**Computed values of volume per atom and density for crystals of space group I4/mcm**

The following table gives 9 crystals of space group I4/mcm together with their volume per atom and density, as obtained from MACE-MPA-0 calculations run in MACE. The mean atomic mass in the table is not a calculated result. It follows directly from the chemical formula.

| crystal | volume per atom (Å³) | mean atomic mass (u) | density (g/cm³) |
|---|---|---|---|
| TiV4Si3 | 13.414 | 42.0 | 5.2 |
| Pd2B | 12.130 | 74.5 | 10.2 |
| SrPdF4 | 15.880 | 45.0 | 4.7 |
| Mo2B | 12.029 | 67.6 | 9.3 |
| BaSnO3 | 14.651 | 60.8 | 6.9 |
| Mo5SiB2 | 12.582 | 66.2 | 8.7 |
| MgPbSe2 | 25.217 | 97.4 | 6.4 |
| Ni2C | 8.750 | 43.1 | 8.2 |
| MgSb2 | 25.284 | 89.3 | 5.9 |

MgSb2 stands out with the largest volume per atom in the table (25.284 Å³), while the smallest volume per atom belongs to Ni2C (8.750 Å³). A higher density and a smaller volume per atom tend to go together in these crystals, even if not every crystal fits the pattern. Look at Pd2B and Ni2C to see that the rule is not strict: Pd2B has a higher density (10.2 g/cm³ against 8.2 g/cm³), but a larger volume per atom (12.130 Å³ against 8.750 Å³). Pd2B has the larger volume per atom, yet it is denser than Ni2C. The reason lies in the mass: the atoms of Pd2B weigh 74.5 u on average, those of Ni2C only 43.1 u. Since density is mean atomic mass over volume per atom, this difference in mass decides the comparison. MgPbSe2 and TiV4Si3 likewise do not follow this pattern. With 6.4 g/cm³, MgPbSe2 has a higher density than TiV4Si3, which has 5.2 g/cm³, but the volume per atom of MgPbSe2 (25.217 Å³) is larger than that of TiV4Si3 (13.414 Å³). At first sight it may seem odd that MgPbSe2 is denser than TiV4Si3 even though it has the larger volume per atom. The explanation is that its atoms are heavier on average, 97.4 u against 42.0 u, and density is the mean atomic mass divided by the volume per atom.